Table of Fermi velocity and volume per atom: crystals that contain carbon

Each of the 11 crystals that contain carbon below was calculated with vdW-DF-cx in SIESTA, and the table gives the resulting Fermi velocity and volume per atom.

\begin{tabular}{lrr}
\hline
crystal & mean Fermi velocity (×10⁵ m/s) & volume per atom (Å³) \\
\hline
HfSiSnC (Pmm2) & 3.397 & 18.3 \\
TiSiSnC (Pmm2) & 2.431 & 17.4 \\
HfMoC2 (P-4m2) & 3.882 & 14.1 \\
TiNbC (P3m1) & 2.683 & 13.3 \\
TaWC (P3m1) & 6.712 & 13.0 \\
TaSiC2 (R3m) & 3.731 & 12.4 \\
NbVC (P3m1) & 2.457 & 12.4 \\
MoSiC2 (P-4m2) & 4.038 & 11.9 \\
HfTaC2 (R-3m) & 7.473 & 11.6 \\
TaNbC2 (P4/mmm) & 8.591 & 11.1 \\
TaNbC2 (R-3m) & 7.424 & 11.1 \\
\hline
\end{tabular}

A similar Fermi velocity does not mean a similar volume per atom: TiSiSnC and NbVC have Fermi velocities of 2.431 ×10⁵ m/s and 2.457 ×10⁵ m/s but volumes per atom of 17.4 Å³ and 12.4 Å³. The Fermi velocity and the volume per atom tend to run against each other. A higher Fermi velocity usually comes with a smaller volume per atom. Compare HfMoC2 and NbVC: the Fermi velocity is 3.882 ×10⁵ m/s for HfMoC2 and 2.457 ×10⁵ m/s for NbVC, while the volume per atom is 14.1 Å³ and 12.4 Å³. So here the higher Fermi velocity goes with the larger volume per atom. The 5 crystals that contain tantalum have a mean volume per atom of 11.8 Å³, the others one of 14.6 Å³.